For 6 crystals of space group Pmm2 that contain iridium, the lattice parameter b, lattice parameter c and formation energy were calculated with SevenNet-0 in SevenNet and collected in the table below.

```
crystal  b (Å)   c (Å)  formation energy (eV/atom)
NiIrSi2   3.57  4.9564                      -0.568
Co3Ir     4.09  4.3615                       0.041
Ni3Ir     4.13  4.4413                       0.015
IrRu3     4.36  4.7036                      -0.038
CuIrWMo   4.40  4.9649                      -0.104
PtIrWMo   4.52  4.9318                      -0.398
```

At the two ends of the range of lattice parameter c stood CuIrWMo with 4.9649 Å and Co3Ir with 4.3615 Å. A higher formation energy tended to go with a smaller lattice parameter c in this table. CuIrWMo and NiIrSi2 did not fit this. The formation energy of CuIrWMo was higher (-0.104 eV/atom against -0.568 eV/atom), but its lattice parameter c, 4.9649 Å, was larger than the 4.9564 Å of NiIrSi2.